Calculated shear modulus, density, Debye temperature and bulk modulus of crystals of space group Fd-3m

This table lists the shear modulus, density, Debye temperature and bulk modulus of 16 crystals of space group Fd-3m. All values were calculated with r2SCAN in the unnamed code.

```
crystal  shear modulus (GPa)  density (g/cm³)  elastic Debye temperature (K)  bulk modulus (GPa)
LiReO4                    12              5.2                            212               41.19
SnSe2                     24              5.6                            225               37.17
Pd                        54             11.2                            292              163.99
SnS2                      30              4.3                            303               45.00
Nb                        48              8.2                            305              176.33
LiZn                      30              4.2                            365               47.24
TiO2                      18              1.8                            371               98.85
LiGa                      39              4.3                            402               50.57
TaAgO3                    69              7.9                            407              142.89
VAgO3                     50              5.7                            433              163.53
AgNbO3                    60              5.8                            441              133.56
AgSbO3                    74              6.8                            461              148.82
Co                        95              8.7                            490              204.89
Fe3O4                     62              5.1                            527              198.87
LiAl                      41              1.8                            626               50.34
AgPO3                    103              6.4                            627              233.41
```

Start with the extremes. AgPO3 has the highest bulk modulus in the table, at 233.41 GPa. SnSe2 has the lowest, at 37.17 GPa. The bulk modulus and the shear modulus tend to rise together in this table. A crystal with a higher bulk modulus will most often have a higher shear modulus. A few may break the pattern. Not every pair follows the trend. For Nb the bulk modulus is 176.33 GPa and the shear modulus is 48 GPa. For TaAgO3 they are 142.89 GPa and 69 GPa. So Nb has the higher bulk modulus, but its shear modulus is lower. TiO2 and SnS2 likewise go against the tendency. With 98.85 GPa, TiO2 has a higher bulk modulus than SnS2, which has 45.00 GPa. But the shear modulus of TiO2 is lower: 18 GPa, compared with 30 GPa for SnS2. Compare two groups. Group one: the 4 crystals that contain lithium, with a mean bulk modulus of 47.34 GPa. Group two: the rest, with 145.61 GPa.